This data set contains 12 crystals of space group P3m1. For each, GPAW 26.7.0 with PBEsol provides the calculated shear modulus and minimum optical phonon frequency.

| crystal | shear modulus (GPa) | min. optical phonon at Γ (cm⁻¹) |
|---|---|---|
| MoSi3C4 | 141.22 | 113 |
| NbSiC2 | 87.49 | 144 |
| TaNbMo | 64.93 | 142 |
| Si2Ge2SnC | 56.95 | 64 |
| ScInN2 | 46.90 | 122 |
| Ga2SbAs | 33.23 | 42 |
| Ge2SnTe2Se | 28.78 | 45 |
| NaLi5As2 | 24.70 | 74 |
| ZnCdTe2 | 17.88 | 33 |
| MgCd2SeS2 | 16.95 | 34 |
| Cd2TeSe | 14.58 | 29 |
| Cd2HgTe3 | 14.05 | 21 |

Cd2HgTe3 shows the lowest minimum optical phonon frequency (21 cm⁻¹), while NbSiC2 shows the highest (144 cm⁻¹). Crystals with a higher shear modulus mostly have a higher minimum optical phonon frequency as well. Compare MoSi3C4 with TaNbMo: MoSi3C4 has a higher shear modulus (141.22 GPa against 64.93 GPa), and still its minimum optical phonon frequency is lower (113 cm⁻¹ against 142 cm⁻¹). For the 4 crystals that contain cadmium, the minimum optical phonon frequency averages 29 cm⁻¹, compared with 93 cm⁻¹ for the rest.